### Calculated densities of states near the Fermi level for crystals that contain strontium

The 8 crystals that contain strontium in this table are compared by densities of states near the Fermi level. The calculations used PBEsol+U and were run in VASP 6.6.1. The structures were not relaxed with the method used here but were obtained earlier with PBEsol. No calculation is involved in the mean atomic mass, which follows from the composition given by the formula.

```
crystal,DOS within 0.2 eV of the Fermi level (states/eV per atom),mean atomic mass (u)
Sr2TiVO6 (P4/mmm),0.20,37.00
Sr2VCrO6 (P4/mmm),0.18,37.42
Sr2VCoO6 (P4/mmm),0.11,38.11
Sr2TiNbO6 (P4/mmm),0.22,41.20
Sr2TiNbO6 (I4/m),0.22,41.20
Sr2CrO4 (I4/mmm),0.30,41.60
Sr2NbRuO6 (P4/mmm),0.28,46.52
Sr2HfNbO6 (P4/mmm),0.23,54.26
```

No crystal in the table exceeds the density of states near the Fermi level of Sr2CrO4, which is 0.30 states/eV per atom, and none falls below that of Sr2VCoO6, which is 0.11 states/eV per atom. As a rule, a higher density of states near the Fermi level goes with a higher mean atomic mass, though not in every case. Sr2TiVO6 and Sr2VCoO6 run against this tendency. Although the density of states near the Fermi level of Sr2TiVO6 is higher, 0.20 states/eV per atom as against 0.11 states/eV per atom, its mean atomic mass (37.00 u) is lower than that of Sr2VCoO6 (38.11 u). In the same way, the mean atomic mass of Sr2CrO4 (41.60 u) is lower than that of Sr2HfNbO6 (54.26 u), even though Sr2CrO4 has the higher density of states near the Fermi level of the two (0.30 states/eV per atom and 0.23 states/eV per atom respectively). The 3 crystals that contain vanadium have a mean density of states near the Fermi level of 0.16 states/eV per atom. For the others the mean is 0.25 states/eV per atom.